## Overview of the lattice parameter a, band gap and density of crystals with the zinc-blende structure

The table below lists the lattice parameter a, band gap and density of 16 crystals with the zinc-blende structure, which I calculated with r2SCAN in VASP.

\begin{tabular}{lrrr}
\hline
crystal & a (Å) & band gap (eV) & density (g/cm³) \\
\hline
VAu & 5.77 & 0.00 & 8.59 \\
PbO & 5.60 & 0.65 & 8.42 \\
HgSe & 6.19 & 0.00 & 7.82 \\
HgTe & 6.58 & 0.00 & 7.66 \\
NiGe & 5.27 & 0.00 & 5.96 \\
NbAs & 5.79 & 0.00 & 5.75 \\
AgI & 6.57 & 1.79 & 5.50 \\
ZnSe & 5.67 & 1.87 & 5.24 \\
SbP & 6.30 & 0.00 & 4.05 \\
SiSe & 6.12 & 0.00 & 3.10 \\
NaI & 7.07 & 4.42 & 2.82 \\
CaO & 5.23 & 3.71 & 2.60 \\
ScB & 5.38 & 0.00 & 2.38 \\
AlP & 5.47 & 1.93 & 2.35 \\
NaF & 5.07 & 6.27 & 2.15 \\
NaCl & 6.16 & 5.57 & 1.66 \\
\hline
\end{tabular}

There is a general tendency for the band gap to be smaller when the density is higher. The tendency does not hold for AgI and ScB. The density of AgI is higher (5.50 g/cm³, against 2.38 g/cm³ for ScB). Its band gap is larger (1.79 eV, against 0.00 eV). In this set, the density is highest for VAu and lowest for NaCl.